Crystals of space group Pm that contain phosphorus and their longitudinal speed of sound, bulk modulus and volume per atom

For 9 crystals of space group Pm that contain phosphorus, the longitudinal speed of sound, bulk modulus and volume per atom were calculated with PBEsol, using the unnamed code. The results are given in the following table.

```
crystal        longitudinal speed of sound (km/s)  bulk modulus (GPa)  volume per atom (Å³)
AlGa5As3PN2                                   5.5                  91                 18.01
AlGa5As3P2N                                   5.5                  82                 19.69
Al3GaAs2P2                                    6.3                  79                 21.55
GaInAsP                                       4.8                  68                 23.94
GaIn3AsP3                                     4.8                  67                 24.68
Al4Ga2Sb3AsP2                                 5.2                  64                 24.83
GaIn3As2P2                                    4.5                  62                 25.28
In2AsP                                        4.4                  60                 26.75
SbP3                                          4.5                  53                 20.04
```

The longitudinal speed of sound ranged from 4.4 km/s for In2AsP to 6.3 km/s for Al3GaAs2P2. A tendency was apparent for the longitudinal speed of sound to be higher in crystals whose bulk modulus was higher. This did not hold for AlGa5As3PN2 and Al3GaAs2P2. The bulk modulus of AlGa5As3PN2, 91 GPa, exceeded that of Al3GaAs2P2, 79 GPa, but the longitudinal speed of sound of AlGa5As3PN2 was lower, at 5.5 km/s against 6.3 km/s. A mean longitudinal speed of sound of 5.6 km/s was found for the 4 crystals that contain aluminium, and one of 4.6 km/s for the rest.